The table below gives the Debye temperature, maximum zone-centre phonon frequency without LO shift and volume per atom of 9 crystals of four elements. All values were calculated with PET-MAD-S 1.6 in UPET.

| crystal | elastic Debye temperature (K) | max. phonon at Γ, no LO shift (cm⁻¹) | volume per atom (Å³) |
|---|---|---|---|
| Nb3VC2N2 (P-6m2) | 527.17 | 724.3 | 12.288 |
| Y2Sc5InN8 (P4/mmm) | 718.24 | 625.4 | 12.391 |
| ZrMoCN (R3m) | 581.61 | 617.6 | 11.330 |
| BeCd2SeS2 (Imm2) | 276.68 | 556.5 | 22.133 |
| MgCu7Se2S6 (P3m1) | 257.82 | 375.5 | 18.523 |
| TiTaSi2Ge2 (C2) | 493.70 | 362.2 | 14.954 |
| Cs2ScAgCl6 (P4/mmm) | 202.02 | 360.3 | 29.650 |
| Al5InSb4As2 (P3m1) | 277.27 | 359.1 | 28.204 |
| Cd5Te2Se2S (R3m) | 178.89 | 270.2 | 30.516 |

If one sorts the crystals by volume per atom, the Debye temperature mostly moves the other way: a larger volume per atom tends to come with a lower Debye temperature. The tendency does not hold for Al5InSb4As2 and MgCu7Se2S6. With 28.204 Å³ against 18.523 Å³, Al5InSb4As2 has the larger volume per atom, but with 277.27 K against 257.82 K, its Debye temperature is higher. Of the crystals in the table, Y2Sc5InN8 has the highest Debye temperature (718.24 K) and Cd5Te2Se2S the lowest (178.89 K).